Calculations with the unnamed plane-wave code at the HSEsol level furnish the band gaps of the 16 crystals that contain magnesium collected in the following table. Structural relaxation had been carried out in advance with PBEsol. The column giving the mean atomic mass is derived from the formula, not from the calculations.

```
crystal      structure  band gap (eV)  mean atomic mass (u)
Mg3Zn2CdTe6       P31m           2.20                  90.1
MgCdSeS           Pmm2           2.54                  61.9
Mg5ZnSe6        P4/mmm           1.38                  55.1
MgSnP2           I-42d           2.05                  51.2
MgZn3Cd2O6          Cm           1.99                  45.1
MgSnO3             R32           3.90                  38.2
Mg3Zn2CdO6        P31m           2.87                  34.3
Mg2TiSnO6         Pmm2           3.80                  31.1
MgZnO2          Pmn2_1           3.38                  30.4
MgCuO2            Amm2           0.00                  30.0
Mg3Zn2O5        I4/mmm           3.99                  28.4
Mg3Zn2O5          R-3m           4.64                  28.4
Mg3ZnO4         P4/mmm           4.43                  25.3
Mg3ZnO4           Cmmm           5.18                  25.3
Mg3ZnO4          Pm-3m           4.10                  25.3
Mg5ZnO6         P4/mmm           4.64                  23.6
```

There is a general tendency for the band gap to be smaller in those crystals whose mean atomic mass is higher. The tendency does not hold for MgCdSeS and MgCuO2. Although the mean atomic mass of MgCdSeS is higher (61.9 u as against 30.0 u), its band gap of 2.54 eV is larger than the 0.00 eV of MgCuO2. A similar departure is seen for Mg3Zn2O5 (R-3m) relative to Mg3ZnO4 (Pm-3m): with a mean atomic mass of 28.4 u against 25.3 u, Mg3Zn2O5 (R-3m) has the higher value, and yet its band gap is larger, 4.64 eV compared with 4.10 eV for Mg3ZnO4 (Pm-3m). The extremes of band gap are found in Mg3ZnO4 (Cmmm) (5.18 eV) and MgCuO2 (0.00 eV).